# Gap between filled and empty levels, distance to the site's neighbours and change in volume per atom of nitrogen-doped crystals that contain phosphorus

I ran r2SCAN calculations in VASP 6.6.1 on 11 nitrogen-doped crystals that contain phosphorus to get their gap between filled and empty levels, distance to the site's neighbours and change in volume per atom. The table gives the results.

| crystal | crystal structure | defect | gap between filled and empty levels (eV) | mean distance to neighbours (Å) | change in volume (%) |
|---|---|---|---|---|---|
| Na2PHO4 | P2_1 | N-doped, cell of 32 atoms | 1.57 | 1.602 | 1.195 |
| Al3As2P | I-4m2 | N-doped, cell of 30 atoms | 1.72 | 2.000 | −4.329 |
| Al2Ga2As3P | P-4m2 | N-doped, cell of 32 atoms | 0.83 | 2.016 | −4.043 |
| Al4As3P | Amm2 | N-doped, cell of 32 atoms | 1.31 | 2.020 | −3.935 |
| AlGa3P4 | Cm | N-doped, cell of 32 atoms | 1.59 | 2.031 | −3.554 |
| GaAlP2 | P3m1 | N-doped, cell of 36 atoms | 1.35 | 2.047 | −3.009 |
| AlGa2SbP2 | P3m1 | N-doped, cell of 24 atoms | 0.00 | 2.087 | −4.039 |
| CdSiP2 | I-42d | N-doped, cell of 32 atoms | 1.38 | 2.133 | −3.325 |
| Ga3InAs2P2 | R3m | N-doped, cell of 32 atoms | 0.00 | 2.158 | −2.838 |
| AlIn3As2P2 | Pmm2 | N-doped, cell of 32 atoms | 0.60 | 2.230 | −2.934 |
| In4AsP3 | P-43m | N-doped, cell of 32 atoms | 0.49 | 2.236 | −3.653 |

I see the distance to the site's neighbours and the gap between filled and empty levels moving in opposite directions in most cases: a crystal with a larger distance to the site's neighbours usually has a smaller gap between filled and empty levels. An exception I find is N-doped CdSiP2, whose distance to the site's neighbours (2.133 Å) is larger than that of N-doped Al2Ga2As3P (2.016 Å) while its gap between filled and empty levels (1.38 eV) is larger than that of N-doped Al2Ga2As3P (0.83 eV). N-doped AlIn3As2P2 and N-doped AlGa2SbP2 are another exception: N-doped AlIn3As2P2 has the larger distance to the site's neighbours (2.230 Å against 2.087 Å), yet its gap between filled and empty levels is larger (0.60 eV against 0.00 eV). N-doped CdSiP2 and N-doped Ga3InAs2P2 are almost equal in distance to the site's neighbours, at 2.133 Å and 2.158 Å. Their gaps between filled and empty levels, 1.38 eV and 0.00 eV, are not. The 3 crystals that contain indium have a mean gap between filled and empty levels of 0.36 eV, the others one of 1.22 eV.